Computed shear modulus, lattice parameter a and elastic constant C12 of crystals with the fcc structure

UPET calculations with PET-OMat-S give the shear modulus, lattice parameter a and elastic constant C12 of the 14 crystals with the fcc structure listed here.

```
crystal,shear modulus (GPa),a (Å),C12 (GPa)
Li,6.27,4.32,13.77
Sn,7.53,4.82,44.04
Ca,8.40,5.52,14.31
Sc,20.47,4.62,41.99
Ag,21.85,4.15,79.89
Zr,27.15,4.53,71.87
Ge,28.17,4.26,62.08
Pd,36.20,3.94,149.55
Pt,46.08,3.97,237.16
Co,97.32,3.52,132.73
Tc,126.02,3.87,195.98
Rh,141.71,3.83,170.75
Re,158.77,3.92,256.22
Ru,165.10,3.81,225.87
```

Where the elastic constant C12 is higher, the shear modulus is usually higher too. Pt and Rh run against this trend. The elastic constant C12 of Pt is higher (237.16 GPa against 170.75 GPa), but its shear modulus is lower (46.08 GPa against 141.71 GPa). Ru has the highest shear modulus (165.10 GPa), Li the lowest (6.27 GPa).